Crystals that contain tin compared by volume per atom, formation energy, minimum direct gap and density

For 8 crystals that contain tin we tabulate the volume per atom, formation energy, minimum direct gap and density. These are computed results, obtained with rVV10 using VASP.

```
crystal            volume per atom (Å³)  formation energy (eV/atom)  minimum direct gap (eV)  density (g/cm³)
SnO (P4/nmm)                       18.7                     -1.4637                    1.990            5.981
SnO (Pmn2_1)                       19.6                     -1.3879                    2.057            5.707
CdSnO2 (Cmc2_1)                    15.9                     -1.2627                    1.192            6.858
ZrSn3S8 (P-3m1)                    23.4                     -0.7867                    1.369            4.156
ZrSn3Se8 (P-3m1)                   27.0                     -0.5496                    0.670            5.540
Sn4TeSeS2 (Pm)                     29.2                     -0.4644                    0.786            5.303
SnPbTeSe (R3m)                     32.3                     -0.4350                    0.234            6.853
Pt3SnSe4S4 (P2/m)                  21.7                     -0.3816                    0.572            7.315
```

The minimum direct gap and the formation energy tend to move in opposite directions: a larger minimum direct gap mostly goes with a lower formation energy. Compare SnO (Pmn2_1) with SnO (P4/nmm). The minimum direct gap is 2.057 eV for SnO (Pmn2_1) and 1.990 eV for SnO (P4/nmm), so SnO (Pmn2_1) has the larger minimum direct gap, but its formation energy is higher: -1.3879 eV/atom against -1.4637 eV/atom. Of the crystals listed, Pt3SnSe4S4 has the highest formation energy (-0.3816 eV/atom) and SnO (P4/nmm) the lowest (-1.4637 eV/atom). Of the crystals in the table, 3 contain oxygen. Their formation energy averages -1.3714 eV/atom, against -0.5235 eV/atom for the others.